The table below holds the elastic constant C11 and longitudinal speed of sound for 10 crystals that contain oxygen. All values are computed with PBEsol in VASP.

```
crystal             structure  C11 (GPa)  longitudinal speed of sound (km/s)
TaVO4                   I-4m2     385.72                               5.993
NaTi2BiO6               Fm-3m     342.92                               7.220
Y2ScAlO6               P4/mmm     342.84                               8.165
LaCuO3       cubic perovskite     341.64                               6.506
Li2TaNbO6                 R-3     270.38                               6.833
MgTi2O4                spinel     243.54                               8.016
LiTaO3                    R-3     230.76                               4.470
Ba3In2Cl2O5            I4/mmm     136.48                               4.486
NaInO                  P4/mmm      73.70                               4.482
RbO                  P6_3/mmc      60.70                               3.273
```

In this table Y2ScAlO6 reaches the highest longitudinal speed of sound, 8.165 km/s, while RbO has the lowest longitudinal speed of sound, 3.273 km/s. I see a tendency for crystals with a higher longitudinal speed of sound to have a higher elastic constant C11 too, with some exceptions. This does not hold for MgTi2O4 and TaVO4: MgTi2O4 has the higher longitudinal speed of sound of the two, 8.016 km/s against 5.993 km/s, and still the lower elastic constant C11, 243.54 GPa against 385.72 GPa. Although LiTaO3 (4.470 km/s) and NaInO (4.482 km/s) are close in longitudinal speed of sound, their elastic constant C11 differs clearly, with 230.76 GPa for LiTaO3 against 73.70 GPa for NaInO.